### Antimony-doped crystals that contain nitrogen: calculated gap between filled and empty levels, distance to the site's neighbours and maximum atomic spin moment

Listed here are 8 antimony-doped crystals that contain nitrogen together with their gap between filled and empty levels, distance to the site's neighbours and maximum atomic spin moment, as calculated in the unnamed plane-wave code at the PBEsol level.

| crystal | crystal structure | defect | gap between filled and empty levels (eV) | mean distance to neighbours (Å) | max. spin moment of an atom (μB) |
|---|---|---|---|---|---|
| AgCSN | C2/c | Sb-doped, cell of 32 atoms | 0.045 | 2.105 | 0.1 |
| Si3N4 | P6_3/m | Sb-doped, cell of 42 atoms | 0.114 | 2.035 | 0.2 |
| LiGe2N3 | Cmc2_1 | Sb-doped, cell of 36 atoms | 0.000 | 2.087 | 0.2 |
| ZnSiN2 | Pna2_1 | Sb-doped, cell of 32 atoms | 0.000 | 2.062 | 0.2 |
| Mg2PN3 | Cmc2_1 | Sb-doped, cell of 48 atoms | 0.354 | 2.407 | 0.2 |
| MgSiN2 | Pna2_1 | Sb-doped, cell of 32 atoms | 0.151 | 2.399 | 0.2 |
| MgCN2 | R-3m | Sb-doped, cell of 64 atoms | 0.421 | 2.479 | 0.3 |
| MnSiN2 | Pna2_1 | Sb-doped, cell of 32 atoms | 0.092 | 2.097 | 3.5 |

As a rule, though not always, a larger distance to the site's neighbours comes with a larger gap between filled and empty levels. Sb-doped AgCSN does not follow this pattern: its distance to the site's neighbours is larger than that of Sb-doped Si3N4 (2.105 Å against 2.035 Å), yet its gap between filled and empty levels is smaller (0.045 eV against 0.114 eV). A similar distance to the site's neighbours does not guarantee a similar gap between filled and empty levels: Sb-doped Mg2PN3 and Sb-doped MgSiN2 have a distance to the site's neighbours of 2.407 Å and 2.399 Å, but a gap between filled and empty levels of 0.354 eV and 0.151 eV.